**Band gap and ionisation energy computed for a set of films that contain phosphorus**

Below are the band gap and ionisation energy of 10 films that contain phosphorus. They were calculated with Quantum ESPRESSO, using PBEsol.

```
crystal          crystal structure                    film  band gap (eV)  ionisation energy (eV)
Al2GaInP4(010)                  Cm                   5.9 Å          0.483                     5.5
AlGa2P3(11-20)                P3m1                   5.8 Å          0.355                     5.5
Al3As2P(100)                 I-4m2                   6.0 Å          0.237                     5.4
Al2GaAs2P(010)                Imm2                   5.9 Å          0.356                     5.3
ZnIn4P4S(11-20)                R3m                   6.2 Å          0.621                     5.3
Ga2InP3(100)                 I-4m2                   7.9 Å          1.039                     5.2
AlGa2As2P(010)                Imm2                  17.8 Å          0.803                     5.1
Ga2AsP(110)                      –  8 Å, As at the surface          0.913                     5.0
AlGaPN(11-20)                 P3m1                   8.6 Å          1.062                     5.0
BaNaP(10-10)                 P-62m                   6.8 Å          0.545                     2.6
```

Ionisation energy and band gap tended to move in opposite directions: where the ionisation energy was higher, the band gap was mostly smaller. Ga2InP3(100) and BaNaP(10-10) did not follow this tendency. Ga2InP3(100) had the higher ionisation energy of the two (5.2 eV against 2.6 eV), but its band gap of 1.039 eV was larger than the 0.545 eV of BaNaP(10-10). The 7 crystals that contain gallium had a mean ionisation energy of 5.2 eV, the others one of 4.4 eV.